This record gives calculated density and volume per atom for 10 crystals with the spinel structure that contain sulfur. The calculations were run in UPET with PET-OMat-S. The mean atomic mass was not a result of the calculations. It followed from the chemical formula.

| crystal | mean atomic mass (u) | density (g/cm³) | volume per atom (Å³) |
|---|---|---|---|
| ZnAl2S4 | 35.37 | 3.207 | 18.31 |
| Ti2FeS4 | 39.97 | 3.704 | 17.92 |
| Mn2NiS4 | 42.40 | 4.477 | 15.73 |
| Fe2GeS4 | 44.65 | 4.478 | 16.56 |
| ZnGa2S4 | 47.58 | 4.122 | 19.17 |
| Co2PdS4 | 50.36 | 5.335 | 15.68 |
| Ga2CdS4 | 54.30 | 4.328 | 20.83 |
| ZnIn2S4 | 60.47 | 4.538 | 22.12 |
| In2CdS4 | 67.18 | 4.667 | 23.91 |
| Lu2MgS4 | 71.78 | 5.026 | 23.71 |

As a rule, where the mean atomic mass was higher, the volume per atom was larger too. Against the tendency, Co2PdS4 shows a higher mean atomic mass than ZnAl2S4 (50.36 u vs. 35.37 u), while its volume per atom is smaller (15.68 Å³ vs. 18.31 Å³).